For 10 films that contain lead, the table lists surface energy and minimum direct gap as calculated at the PBE level in PySCF 2.15.1.

<table>
<tr><th>crystal</th><th>crystal structure</th><th>film</th><th>surface energy (J/m²)</th><th>minimum direct gap (eV)</th></tr>
<tr><td>SiGe2Pb(11-20)</td><td>R3m</td><td>4.2 Å</td><td>0.5</td><td>0.7</td></tr>
<tr><td>Pb5SeS4(100)</td><td>C2/m</td><td>6.2 Å</td><td>0.5</td><td>0.8</td></tr>
<tr><td>SnPbTeS(11-20)</td><td>R3m</td><td>6.6 Å</td><td>0.4</td><td>0.7</td></tr>
<tr><td>PbS(110)</td><td>rock salt</td><td>8.5 Å</td><td>0.3</td><td>1.4</td></tr>
<tr><td>Pb2SeS(11-20)</td><td>R-3m</td><td>8.6 Å</td><td>0.3</td><td>1.3</td></tr>
<tr><td>Pb3Te2Se(11-20)</td><td>P-3m1</td><td>9.1 Å</td><td>0.3</td><td>0.9</td></tr>
<tr><td>Pb2TeSe(11-20)</td><td>R-3m</td><td>9.0 Å</td><td>0.2</td><td>1.1</td></tr>
<tr><td>SnPb2S3(010)</td><td>P2_1/m</td><td>8.4 Å</td><td>0.2</td><td>1.5</td></tr>
<tr><td>PbSe(110)</td><td>rock salt</td><td>4.4 Å</td><td>0.2</td><td>1.8</td></tr>
<tr><td>SnPb4Se5(100)</td><td>I4/mmm</td><td>4.4 Å</td><td>0.2</td><td>1.4</td></tr>
</table>

As a rule, a higher surface energy goes with a smaller minimum direct gap here, with some exceptions. PbS(110) and Pb2TeSe(11-20) go against this: PbS(110) has the higher surface energy of the two (0.3 J/m² against 0.2 J/m²), yet its minimum direct gap is larger (1.4 eV against 1.1 eV). Averaged over the 3 crystals that contain tellurium, the minimum direct gap is 0.9 eV. For the rest it is 1.3 eV.